**Results for crystals of the WC type: formation energy, mean nearest-neighbour distance and lattice parameter c**

This table holds formation energy, mean nearest-neighbour distance and lattice parameter c of 9 crystals of the WC type, each computed with SevenNet-0 using SevenNet.

| crystal | formation energy (eV/atom) | mean nearest-neighbour distance (Å) | c (Å) |
|---|---|---|---|
| NiPt | -0.027 | 2.622 | 4.20 |
| AgPd | -0.042 | 2.860 | 4.66 |
| CuPt | -0.167 | 2.683 | 4.33 |
| CuRu | 0.285 | 2.629 | 4.24 |
| CoPd | 0.089 | 2.650 | 4.29 |
| VN | -1.096 | 2.064 | 2.65 |
| NbRu | -0.051 | 2.767 | 4.38 |
| NbAg | 0.271 | 2.863 | 5.06 |
| NiCu | 0.021 | 2.503 | 4.13 |

CuRu has the highest formation energy (0.285 eV/atom), VN the lowest (-1.096 eV/atom). In this set, the formation energy does not follow the mean nearest-neighbour distance in any clear way.